**Summary of calculated elastic constant C11, Debye temperature and shear modulus in crystals that contain magnesium**

We calculated the elastic constant C11, Debye temperature and shear modulus of 20 crystals that contain magnesium with PET-MAD-S 1.6, using UPET, and collect the results here.

| crystal | structure | C11 (GPa) | elastic Debye temperature (K) | shear modulus (GPa) |
|---|---|---|---|---|
| MgO | rock salt | 310.50 | 961.21 | 137.0 |
| MgSiN2 | P3m1 | 305.78 | 839.76 | 97.7 |
| MgS | rock salt | 153.03 | 578.66 | 55.4 |
| MgO | zinc blende | 151.50 | 618.67 | 50.5 |
| MgZrInRu | P4mm | 161.71 | 313.76 | 46.2 |
| MgAl | R-3m | 90.67 | 458.32 | 30.7 |
| MgSn2P2 | R-3m | 102.15 | 288.80 | 29.2 |
| Ba2MgWSe6 | Fm-3m | 96.90 | 228.30 | 25.0 |
| Mg2ZnCdS4 | I-42m | 81.38 | 309.35 | 22.3 |
| MgSnAsP | R3m | 86.99 | 260.37 | 21.1 |
| Mg4CdSe2S3 | R3m | 80.36 | 279.43 | 18.5 |
| Mg6Se5S | P3m1 | 74.79 | 269.66 | 17.5 |
| MgCd4S5 | I-4 | 77.34 | 223.50 | 16.0 |
| MgCd7Se2S6 | P3m1 | 79.55 | 207.04 | 15.5 |
| YMgAg | P-62m | 67.39 | 197.25 | 14.8 |
| MgBeHg2Te4 | P3m1 | 57.90 | 163.40 | 14.8 |
| Li6Mg5Al | P3m1 | 59.33 | 402.47 | 14.2 |
| BaMg2Pb | P4/mmm | 33.75 | 171.78 | 13.8 |
| MgHgTeSe | P3m1 | 55.76 | 152.03 | 11.6 |
| KMg2Ga | F-43m | 28.64 | 140.26 | 3.8 |

On the whole, a higher shear modulus goes with a higher elastic constant C11, but not in every case. Compare Mg6Se5S and MgCd7Se2S6. The shear modulus is higher for Mg6Se5S (17.5 GPa against 15.5 GPa), but the elastic constant C11 of Mg6Se5S is lower (74.79 GPa against 79.55 GPa), contrary to the trend. Of all the crystals listed, MgO (rock salt) has the highest elastic constant C11 (310.50 GPa) and KMg2Ga the lowest (28.64 GPa).